### Crystals of two elements: calculated densities

The table lists the densities of 7 crystals of two elements, calculated with PBE in VASP. The mean atomic mass column is derived from the formula, not from the calculations.

| crystal | density (g/cm³) | mean atomic mass (u) |
|---|---|---|
| Pb3Cl (Cu3Au type) | 9.00 | 164.3 |
| WSe3 (Pmmn) | 6.99 | 105.2 |
| BePt (R-3m) | 13.79 | 102.0 |
| WSi2 (Cmmm) | 6.66 | 80.0 |
| GaAs4 (P6/mmm) | 4.35 | 73.9 |
| Si3Bi (Im-3m) | 5.76 | 73.3 |
| AlP (P6_3/mmc) | 2.42 | 29.0 |

Where the mean atomic mass is higher, the density is usually higher too, although the relation is not strict. The tendency does not hold for Pb3Cl and BePt. Although Pb3Cl has a higher mean atomic mass (164.3 u, against 102.0 u for BePt), its density of 9.00 g/cm³ is lower than the 13.79 g/cm³ of BePt. Although the atoms of Pb3Cl are heavier, it is the less dense of the two, because they take up more room: 30.3 Å³ per atom against 12.3 Å³ for BePt. Density is mean atomic mass divided by volume per atom, so the larger volume more than offsets the extra mass. The highest density here belongs to BePt (13.79 g/cm³), and the lowest to AlP (2.42 g/cm³). PBE usually gives volumes slightly larger than measured, and so densities slightly too low.